In the following table I have gathered the volume per atom, maximum zone-centre phonon frequency without LO shift and elastic constant C11 of 8 crystals of space group P-4m2, which were obtained from PET-OMat-S calculations carried out in UPET 0.3.1.

| crystal | volume per atom (Å³) | max. phonon at Γ, no LO shift (cm⁻¹) | C11 (GPa) |
|---|---|---|---|
| CsNaSnN2 | 22.6 | 463.52 | 65 |
| Ge2SnPb | 31.8 | 202.56 | 77 |
| LuMgGa3In3 | 21.9 | 182.44 | 79 |
| Zr2CuAgSi4 | 16.3 | 338.45 | 209 |
| Co2Ni3Cu3 | 11.2 | 278.34 | 230 |
| GaAlSb2 | 30.1 | 318.98 | 92 |
| MnFeCo3Ni3 | 11.1 | 280.53 | 223 |
| TiAl3Co3W | 13.3 | 393.24 | 175 |

Of all the crystals in the table, CsNaSnN2 has the highest maximum zone-centre phonon frequency without LO shift at 463.52 cm⁻¹, while LuMgGa3In3 has the lowest maximum zone-centre phonon frequency without LO shift at 182.44 cm⁻¹. Comparing the maximum zone-centre phonon frequency without LO shift with the elastic constant C11, no clear relation between the two can be seen for these crystals.